### Computed lattice parameter a and elastic constant C11, crystals with the cubic Laves structure

Entries: 12 crystals with the cubic Laves structure. Columns: lattice parameter a and elastic constant C11, as calculated with SevenNet-0 in SevenNet 0.13.0.

| crystal | a (Å) | C11 (GPa) |
|---|---|---|
| ZrCo2 | 6.9264 | 218.83 |
| KSn2 | 9.2202 | 40.50 |
| NaAs2 | 8.1529 | 36.24 |
| NaBi2 | 9.4035 | 28.73 |
| ScAl2 | 7.5872 | 134.20 |
| MgZn2 | 7.3968 | 65.97 |
| ZrMn2 | 7.0348 | 203.54 |
| KP2 | 7.7157 | 123.69 |
| ZrZn2 | 7.4147 | 152.97 |
| ThRh2 | 7.6609 | 161.44 |
| NaSb2 | 9.0028 | 32.81 |
| LaAl2 | 8.1437 | 92.43 |

Of all entries, ZrCo2 has the highest elastic constant C11 at 218.83 GPa, while NaBi2 has the lowest at 28.73 GPa. As a rule, though not without exceptions, a crystal with a larger lattice parameter a has a lower elastic constant C11.

Not every pair follows this. For ThRh2 the lattice parameter a is 7.6609 Å, for MgZn2 it is 7.3968 Å, yet the elastic constant C11 of ThRh2, at 161.44 GPa, is higher than the 65.97 GPa of MgZn2. Going down the group in NaAs2 36.24 GPa, NaSb2 32.81 GPa, NaBi2 28.73 GPa, the elastic constant C11 goes down at each step.